Crystals that contain lanthanum and their calculated effective hole mass, volume per atom and minimum direct gap

Calculations with PBEsol in VASP give the effective hole mass, volume per atom and minimum direct gap for the 9 crystals that contain lanthanum in the table below. We include the mean atomic mass for reference. It comes from the chemical formula, not from the calculations.

| crystal | hole mass (mₑ) | volume per atom (Å³) | mean atomic mass (u) | minimum direct gap (eV) |
|---|---|---|---|---|
| LaV2BiO8 (I-4m2) | 1.54 | 14.6 | 48.15 | 3.21 |
| La4Hf3O12 (R-3) | 1.09 | 13.3 | 67.53 | 4.25 |
| La4S3O3 (P2/m) | 0.61 | 21.1 | 69.98 | 1.21 |
| LaAlSe3 (R-3c) | 0.30 | 23.3 | 80.56 | 0.63 |
| La4Ti3O12 (R-3) | 1.22 | 12.1 | 46.91 | 2.95 |
| LaSc5GaN7 (Cm) | 0.74 | 12.1 | 37.96 | 0.80 |
| La3NbO7 (Cmcm) | 2.10 | 14.6 | 56.51 | 3.03 |
| LaIO (P4/nmm) | 0.65 | 25.9 | 93.94 | 3.22 |
| La2Sc2N3F3 (Pm) | 1.43 | 14.8 | 46.67 | 2.01 |

There is a tendency for the mean atomic mass and the volume per atom to rise together: crystals with a higher mean atomic mass usually have a larger volume per atom. La4Hf3O12 and La2Sc2N3F3 go against this. Although La4Hf3O12 has the higher mean atomic mass of the two (67.53 u and 46.67 u), its volume per atom of 13.3 Å³ is smaller than the 14.8 Å³ of La2Sc2N3F3.

It should be remembered that not all of these crystals are known to be makeable. Calculations of this kind cannot settle that, and some exist only on paper.